**Density, bulk modulus, shear modulus and formation energy of crystals of 5 elements**

We calculated the density, bulk modulus, shear modulus and formation energy of 7 crystals of 5 elements with PET-MAD-S 1.6. The calculations used UPET. The table gives the results.

```
crystal         structure  density (g/cm³)  bulk modulus (GPa)  shear modulus (GPa)  formation energy (eV/atom)
Cd6Hg2Te6SeS          R3m             6.11               40.40                13.19                     -0.5133
Al3GaBi2SbP            Cm             5.33               52.64                30.32                     -0.1790
Cs3RbLi2In2I12        R3m             4.54               13.19                 6.40                     -1.4062
AlInCu2SeS3            P1             4.49               71.04                26.73                     -0.7785
Al4In4SbAs3P4         R3m             4.30               63.81                31.98                     -0.4574
CsRbCaZnBr6         F-43m             4.08               26.25                12.81                     -1.9236
Al2GaIn2B3P8           Pm             3.66               95.39                61.10                     -0.2325
```

In most cases, a higher formation energy goes with a higher shear modulus. Compare Cd6Hg2Te6SeS with AlInCu2SeS3. The formation energy of Cd6Hg2Te6SeS is higher, at -0.5133 eV/atom against -0.7785 eV/atom. But its shear modulus is lower, at 13.19 GPa against 26.73 GPa. The mean formation energy is -0.4118 eV/atom among the 4 crystals that contain aluminium and -1.2810 eV/atom among the remaining ones. The formation energy ranges from -1.9236 eV/atom for CsRbCaZnBr6 to -0.1790 eV/atom for Al3GaBi2SbP.